Computed gap between filled and empty levels and distance to the site's neighbours for point defects in crystals that contain chlorine

For this sheet I ran r2SCAN+D3(BJ) calculations in VASP on 13 point defects in crystals that contain chlorine. The table gives the resulting gap between filled and empty levels and distance to the site's neighbours.

```
crystal	crystal structure	defect	gap between filled and empty levels (eV)	mean distance to neighbours (Å)
CuBiSCl2	Cmcm	25% Zn	0.0	2.42
Sn2AsPCl2	Pm	25% S	0.0	2.56
Bi2BrClO2	P4mm	Cd-doped, cell of 24 atoms	0.0	2.38
AgBiSCl2	Cmcm	Sn-doped, cell of 30 atoms	0.0	3.00
ZnCd2Cl6	P-3m1	25% Ga	0.2	2.59
SbI3Cl8	P-1	16.7% Se	0.4	2.48
MgZnCl4	P-4m2	Au-doped, cell of 24 atoms	0.4	2.51
BiSCl	Pnma	12.5% Sb	0.4	3.01
AlClO	Pmmn	P-doped, cell of 24 atoms	0.7	2.38
NbCl3O	P-42_1m	12.5% N	0.7	1.91
BeCl2	Ibam	5% Te	1.4	2.42
ZrNCl	R-3m	Br-doped, cell of 24 atoms	2.0	3.04
ZrCl4	P2/c	Br-doped, cell of 30 atoms	3.7	2.47
```

I looked for a connection between the distance to the site's neighbours and the gap between filled and empty levels but see none that is clear. In this table Br-doped ZrNCl has the largest distance to the site's neighbours, 3.04 Å, and NbCl3O with 12.5% N the smallest, 1.91 Å.